Table of sheets that contain selenium with their computed band gap, electron affinity and ionisation energy

Each row is one of 9 sheets that contain selenium, and the columns give the band gap, electron affinity and ionisation energy. The numbers are calculated, using PBE as implemented in GPAW 26.7.0. Before any of this, the structures had already been relaxed with rev-vdW-DF2.

| crystal | form | band gap (eV) | electron affinity (eV) | ionisation energy (eV) |
|---|---|---|---|---|
| ZrSn2Se6 | 2 layers | 0.19 | 5.540 | 5.730 |
| ZrSe2 | 2 layers | 0.24 | 5.250 | 5.492 |
| GaSe | 3 layers | 1.25 | 4.096 | 5.349 |
| MoSe2 | 4 layers | 0.95 | 4.075 | 5.028 |
| WSe2 | turned 180°, Se over Se | 1.51 | 3.497 | 5.003 |
| Sb4Te3Se3 | 2 layers | 0.37 | 4.388 | 4.757 |
| Ge2SeS | single layer | 1.29 | 3.316 | 4.604 |
| SnSe | 4 layers | 0.68 | 3.593 | 4.276 |
| B2SeC | 3 layers | 0.23 | 3.618 | 3.843 |

Of all the crystals here, ZrSn2Se6 has the largest electron affinity, at 5.540 eV, and Ge2SeS has the smallest, at 3.316 eV. If you sort by electron affinity, the band gap tends to drop as you go along. It is a tendency, not a strict rule. Not every pair fits. For GaSe the electron affinity is 4.096 eV and for SnSe it is 3.593 eV, so GaSe is ahead there. Its band gap, however, is larger: 1.25 eV for GaSe, 0.68 eV for SnSe.